### Calculated density of states near the Fermi level, degree of spin polarisation near the Fermi level and net spin moment per atom for crystals that contain nitrogen

This table lists the density of states near the Fermi level, degree of spin polarisation near the Fermi level and net spin moment per atom of 10 crystals that contain nitrogen. All values were calculated with r2SCAN in VASP. Before these calculations, the structures had been relaxed with PBEsol.

| crystal | DOS within 0.2 eV of the Fermi level (states/eV per atom) | degree of spin polarisation (%) | net moment per atom (μB) |
|---|---|---|---|
| Ti2CrN3 (Immm) | 0.3 | 13.8 | 0.339 |
| HfTiCrN3 (I4mm) | 0.4 | 2.2 | 0.389 |
| Ta4Cr2N3 (C2/m) | 0.5 | 47.4 | 0.392 |
| NbCrN2 (P-6m2) | 0.6 | 24.3 | 0.400 |
| GaCo2NiN (P4/mmm) | 0.5 | 51.7 | 0.412 |
| SrFeNO2 (P4/mmm) | 0.4 | 40.0 | 0.530 |
| HfCrN2 (P4/mmm) | 0.3 | 32.6 | 0.766 |
| Co2BrN (P3m1) | 0.5 | 82.7 | 1.002 |
| Fe3GeN (Cmcm) | 0.6 | 47.3 | 1.020 |
| GdN (NiAs type) | 0.0 | 99.9 | 3.500 |

The largest net spin moment per atom belongs to GdN (3.500 μB). The smallest net spin moment per atom belongs to Ti2CrN3 (0.339 μB). Crystals with a larger net spin moment per atom tend to have a higher degree of spin polarisation near the Fermi level as well.

Compare HfCrN2 with Ta4Cr2N3. The net spin moment per atom is 0.766 μB for HfCrN2 and 0.392 μB for Ta4Cr2N3. By the tendency, you would expect the opposite of what we find: the degree of spin polarisation near the Fermi level of HfCrN2 is lower, 32.6 % against 47.4 %. Compare HfTiCrN3 with Ta4Cr2N3. The net spin moment per atom is almost equal (0.389 μB and 0.392 μB). The degree of spin polarisation near the Fermi level is not: 2.2 % for HfTiCrN3, 47.4 % for Ta4Cr2N3.